### A comparison of maximum atomic spin moment and defect formation energy in point defects in crystals that contain cobalt

In the following table, 11 point defects in crystals that contain cobalt are compared by their maximum atomic spin moment and defect formation energy. These values come from calculations with PBE in the unnamed plane-wave code.

<table>
<tr><th>crystal</th><th>crystal structure</th><th>defect</th><th>max. spin moment of an atom (μB)</th><th>defect formation energy (eV)</th></tr>
<tr><td>FeCoNiPt</td><td>P4/mmm</td><td>Co vacancy, cell of 31 atoms</td><td>2.964</td><td>1.804</td></tr>
<tr><td>La2FeCoSi2</td><td>P-4m2</td><td>Fe-on-Si antisite, cell of 24 atoms</td><td>2.362</td><td>2.710</td></tr>
<tr><td>CoNiPt</td><td>P3m1</td><td>Co-on-Ni antisite, cell of 27 atoms</td><td>1.935</td><td>-0.043</td></tr>
<tr><td>FeCoB2</td><td>Pmn2_1</td><td>B vacancy (site 2 of 2), cell of 31 atoms</td><td>1.875</td><td>1.375</td></tr>
<tr><td>Co2Si</td><td>Pnma</td><td>Co-on-Si antisite, cell of 24 atoms</td><td>1.823</td><td>2.610</td></tr>
<tr><td>CoSi2</td><td>fluorite</td><td>Co-on-Si antisite, cell of 48 atoms</td><td>1.136</td><td>2.450</td></tr>
<tr><td>V2CoNiSi2</td><td>P-4m2</td><td>Co interstitial, cell of 25 atoms</td><td>0.983</td><td>0.242</td></tr>
<tr><td>ScTaFeCo</td><td>P4mm</td><td>Sc vacancy, cell of 31 atoms</td><td>0.772</td><td>2.651</td></tr>
<tr><td>TiCoGe</td><td>P-62m</td><td>B interstitial, cell of 28 atoms</td><td>0.546</td><td>1.547</td></tr>
<tr><td>LiCo2O4</td><td>P2/m</td><td>Li vacancy, cell of 27 atoms</td><td>0.519</td><td>3.371</td></tr>
<tr><td>Al6CoIr5</td><td>Cmmm</td><td>Ir vacancy (site 2 of 3), cell of 35 atoms</td><td>0.375</td><td>1.531</td></tr>
</table>

Of the crystals in the table, the Li vacancy in LiCo2O4 has the highest defect formation energy, at 3.371 eV, and the Co-on-Ni antisite in CoNiPt has the lowest defect formation energy, at -0.043 eV. No clear tendency links the defect formation energy to the maximum atomic spin moment in these results. Here the defects carry no charge, and the energies assume that atoms are exchanged with the pure elements.